### Crystals of space group Im-3m: bulk modulus and entropy at 298 K

14 crystals of space group Im-3m. Columns: bulk modulus and entropy at 298 K. Values calculated with PBEsol, run in VASP 6.6.1.

\begin{tabular}{lrr}
\hline
crystal & bulk modulus (GPa) & entropy at 298 K (J/(K·mol of atoms)) \\
\hline
Y4Cd3Hg & 66.6 & 47 \\
Sc4Cu3Ag & 96.0 & 39 \\
Li3ScPd4 & 96.6 & 30 \\
LiSc3Pd4 & 111.3 & 37 \\
Mg4AuRh3 & 122.3 & 30 \\
Y4CuIr3 & 126.6 & 41 \\
Ti4Be3Ru & 154.0 & 22 \\
Al4NiPt3 & 193.8 & 36 \\
Nb7Au & 194.9 & 34 \\
Zn3AlRh4 & 204.5 & 30 \\
ZnAl3Rh4 & 211.6 & 26 \\
Al4Ru3Os & 229.1 & 26 \\
ScAl3Ir4 & 229.5 & 28 \\
Al3Ru4Si & 238.4 & 25 \\
\hline
\end{tabular}

- Crystals with a higher entropy at 298 K mostly have a lower bulk modulus.
- ScAl3Ir4 vs Ti4Be3Ru: the entropy at 298 K of ScAl3Ir4 is higher (28 J/(K·mol of atoms) vs 22 J/(K·mol of atoms)), its bulk modulus higher (229.5 GPa vs 154.0 GPa). Contrary to the trend.
- The 3 crystals that contain ruthenium average 24 J/(K·mol of atoms) in entropy at 298 K. The others average 34 J/(K·mol of atoms).